# The maximum atomic spin moments of crystals that contain lanthanum from calculation

Gathered in the table are 6 crystals that contain lanthanum, together with their maximum atomic spin moments as calculated with PySCF 2.15.1 using LDA. Before these calculations, all structures were relaxed using PBEsol. Only the mean atomic mass is independent of the calculations, being determined by the formula alone.

```
crystal            mean atomic mass (u)  max. spin moment of an atom (μB)
LaGdC12 (Fm-3m)                      31                               7.2
LaPrCl6 (P-6)                        62                               2.2
La2AlFeO6 (Fm-3m)                    46                               0.9
LaGdAs2O8 (I-4m2)                    48                               6.9
LaGdP2O8 (I-4m2)                     41                               6.9
LaGdB12 (Fm-3m)                      30                               7.1
```

The maximum atomic spin moment spans the range from 0.9 μB for La2AlFeO6 to 7.2 μB for LaGdC12. On the whole, the maximum atomic spin moment and the mean atomic mass move in opposite directions: where the maximum atomic spin moment is larger, the mean atomic mass is usually lower. One pair that goes against it is LaGdC12 and LaGdB12. Although LaGdC12 has the larger maximum atomic spin moment, 7.2 μB compared with 7.1 μB, its mean atomic mass of 31 u is higher than the 30 u of LaGdB12.